Elastic constant C33 and Poisson's ratio of crystals that contain indium

For 7 crystals that contain indium, we calculated the elastic constant C33 and Poisson's ratio. The calculations used LDA and were carried out in SIESTA.

\begin{tabular}{lrrr}
\hline
crystal & structure & C33 (GPa) & Poisson's ratio \\
\hline
In3CuP2Te2 & P-4m2 & 86 & 0.32 \\
AlInO3 & R3m & 348 & 0.30 \\
In2SeS & P-6m2 & 49 & 0.28 \\
GaInSb2 & R3m & 96 & 0.28 \\
GaInAs2 & R3m & 130 & 0.28 \\
GaInSe2 & R3m & 41 & 0.27 \\
GaInP2 & R3m & 153 & 0.27 \\
\hline
\end{tabular}

Knowing the elastic constant C33 of a crystal here says little about its Poisson's ratio. Moving one element down its group yields the series GaInP2 153 GPa, GaInAs2 130 GPa, GaInSb2 96 GPa. The elastic constant C33 goes down every time.